The table below lists the calculated maximum zone-centre phonon frequency without LO shift, elastic constant C44 and minimum optical phonon frequency of 8 crystals that contain magnesium, obtained with optB88-vdW in SIESTA.

| crystal | max. phonon at Γ, no LO shift (cm⁻¹) | C44 (GPa) | min. optical phonon at Γ (cm⁻¹) |
|---|---|---|---|
| Mg2Sn (antifluorite) | 224.43 | 32.63 | 177 |
| LiMgAgSn (F-43m) | 308.02 | 39.90 | 113 |
| LiMgBi (P4/nmm) | 341.40 | 25.12 | 51 |
| Mg5TeSe2S2 (I-4m2) | 354.93 | 21.64 | 49 |
| Mg3Se2S (I-4m2) | 359.92 | 25.98 | 74 |
| LiMgSb (P4/nmm) | 362.41 | 31.72 | 74 |
| Mg4SiPbO8 (F-43m) | 712.49 | 81.04 | 121 |
| Mg4SiSnO8 (F-43m) | 755.10 | 93.41 | 161 |

Next, set elastic constant C44 against minimum optical phonon frequency. On the whole, the crystals with a higher elastic constant C44 are those with a higher minimum optical phonon frequency. Mg4SiPbO8 runs against this trend. Its elastic constant C44 is higher than that of Mg2Sn (81.04 GPa against 32.63 GPa), yet its minimum optical phonon frequency is lower (121 cm⁻¹ against 177 cm⁻¹).